I ran HSE06 calculations in the unnamed plane-wave code for 19 cobalt-doped crystals, and the table collects the resulting substitution energy, change in volume per atom and density of states near the Fermi level.

| crystal | crystal structure | defect | substitution energy (eV) | change in volume (%) | DOS within 0.4 eV of the Fermi level (states/eV per atom) |
|---|---|---|---|---|---|
| NbN | WC type | Co-doped, cell of 36 atoms | 4.381 | −0.845 | 0.06 |
| In2Pt | antifluorite | Co-doped, cell of 24 atoms | 2.840 | −1.432 | 0.37 |
| In3Pd2 | P-3m1 | Co-doped, cell of 30 atoms | 2.479 | −1.131 | 0.26 |
| AlRh | CsCl type | Co-doped, cell of 32 atoms | 1.981 | −0.813 | 0.20 |
| IrSn2 | fluorite | Co-doped, cell of 24 atoms | 1.597 | −1.184 | 0.36 |
| Pd2Si | P-62m | Co-doped, cell of 27 atoms | 1.597 | −1.321 | 0.22 |
| Ti | hcp | Co-doped, cell of 36 atoms | 1.502 | −1.463 | 0.74 |
| Ir5Sn7 | I4mm | Co-doped, cell of 36 atoms | 1.437 | −0.973 | 0.28 |
| Ir3W | P6_3/mmc | Co-doped, cell of 24 atoms | 1.396 | −1.014 | 0.45 |
| VIr3 | Cu3Au type | Co-doped, cell of 32 atoms | 1.350 | −0.818 | 0.36 |
| Ni2Ge | P6_3/mmc | Co-doped, cell of 36 atoms | 1.114 | −0.185 | 0.40 |
| Al3Ni2 | P-3m1 | Co-doped, cell of 45 atoms | 0.949 | −0.162 | 0.22 |
| Ti5Ni4P4 | I4/m | Co-doped, cell of 26 atoms | 0.826 | −0.251 | 0.47 |
| Al4Ni3Rh | P4/mmm | Co-doped, cell of 32 atoms | 0.744 | −0.303 | 0.34 |
| NbAl5Ni2 | I4/mmm | Co-doped, cell of 32 atoms | 0.628 | −0.356 | 0.21 |
| Ni2Si3 | P6_3/mmc | Co-doped, cell of 30 atoms | 0.448 | −0.244 | 0.22 |
| MnRu2Sb | Heusler | Co-doped, cell of 32 atoms | 0.391 | −0.440 | 0.37 |
| MnAl12 | Im-3 | Co-doped, cell of 52 atoms | −1.034 | 0.100 | 0.24 |
| WN | WC type | Co-doped, cell of 36 atoms | −1.184 | −0.370 | 0.35 |

The largest change in volume per atom in the table belongs to Co-doped MnAl12, at 0.100 %, and the smallest to Co-doped Ti, at −1.463 %. Crystals with a larger change in volume per atom mostly turn out to have a lower substitution energy. The rule does not hold for Co-doped NbN compared with Co-doped Ti. Its change in volume per atom is larger (−0.845 % versus −1.463 %), but its substitution energy is higher (4.381 eV versus 1.502 eV). A second exception involves Co-doped Ni2Ge and Co-doped MnRu2Sb: Co-doped Ni2Ge has the larger change in volume per atom (−0.185 % against −0.440 %), yet its substitution energy of 1.114 eV is higher than the 0.391 eV of Co-doped MnRu2Sb.